This table covers 12 crystals of three elements. Their formation energy and minimum direct gap come from PBE calculations run in Quantum ESPRESSO. The mean atomic mass is not a calculated result but follows from the formula.

| crystal | formation energy (eV/atom) | minimum direct gap (eV) | mean atomic mass (u) |
|---|---|---|---|
| YFeO3 (R-3c) | -2.3750 | 0.7 | 38.5 |
| MgSnO2 (P4/nmm) | -1.6522 | 2.2 | 43.8 |
| Mg3ZnO4 (R3m) | -2.2636 | 2.4 | 25.3 |
| NbInO4 (P2/c) | -2.2103 | 3.3 | 45.3 |
| Li4AgCl5 (R-3m) | -1.5713 | 3.3 | 31.3 |
| LuYO3 (P6_3/mmc) | -3.5669 | 3.5 | 62.4 |
| SrZrO3 (Pnma) | -3.2656 | 3.7 | 45.4 |
| La3LuO6 (P3m1) | -3.4001 | 3.9 | 68.8 |
| La3YO6 (Pm) | -3.4044 | 4.0 | 60.2 |
| ZrHf2O6 (C222) | -3.2420 | 4.6 | 60.5 |
| HfSiO4 (Pmc2_1) | -2.9965 | 4.8 | 45.1 |
| SrCaF4 (P4/mmm) | -3.9206 | 6.8 | 33.9 |

In most pairs, the crystal with the larger minimum direct gap has the lower formation energy. The tendency fails for HfSiO4 and LuYO3. Although HfSiO4 has the larger minimum direct gap, 4.8 eV against 3.5 eV, its formation energy of -2.9965 eV/atom is higher than the -3.5669 eV/atom of LuYO3. SrCaF4 has the largest minimum direct gap, 6.8 eV, while YFeO3 has the smallest, 0.7 eV.